The minimum optical phonon frequency, maximum zone-centre phonon frequency without LO shift and lattice parameter a shown here were calculated for 9 crystals of space group F-43m that contain oxygen with MACE at the MACE-MPA-0 level. Mean atomic masses are taken from the formulas, not from the calculations.

| crystal | min. optical phonon at Γ (cm⁻¹) | max. phonon at Γ, no LO shift (cm⁻¹) | mean atomic mass (u) | a (Å) |
|---|---|---|---|---|
| LiAlIr4O8 | 101 | 576.01 | 66.49 | 8.53 |
| BaPbSO6 | 35 | 644.86 | 52.51 | 8.45 |
| Cd4SiSnO8 | 49 | 709.67 | 51.74 | 9.06 |
| KLaNbRuO6 | -165 | 728.47 | 46.80 | 8.03 |
| BaCaLaAsO6 | -158 | 731.32 | 48.72 | 8.39 |
| LaZrAlPbO6 | -186 | 772.20 | 56.03 | 8.01 |
| K2CaZrO4 | -143 | 857.35 | 34.19 | 9.56 |
| KCaHfNbO6 | -180 | 860.47 | 44.66 | 8.16 |
| HgSO4 | -119 | 1043.69 | 49.44 | 8.58 |

K2CaZrO4 and LaZrAlPbO6 mark the two ends of the range in lattice parameter a, with 9.56 Å and 8.01 Å. In general, the lattice parameter a increases with the minimum optical phonon frequency, though not in every case.

Compare LiAlIr4O8 and K2CaZrO4. With 101 cm⁻¹, the minimum optical phonon frequency of LiAlIr4O8 is higher than the -143 cm⁻¹ of K2CaZrO4, yet its lattice parameter a, 8.53 Å, is smaller than 9.56 Å. Averaged over the 3 crystals that contain lanthanum, the lattice parameter a is 8.14 Å. For the remaining crystals it is 8.72 Å.

Any negative value among the phonon frequencies marks an imaginary mode, which indicates that the structure is not stable in this arrangement.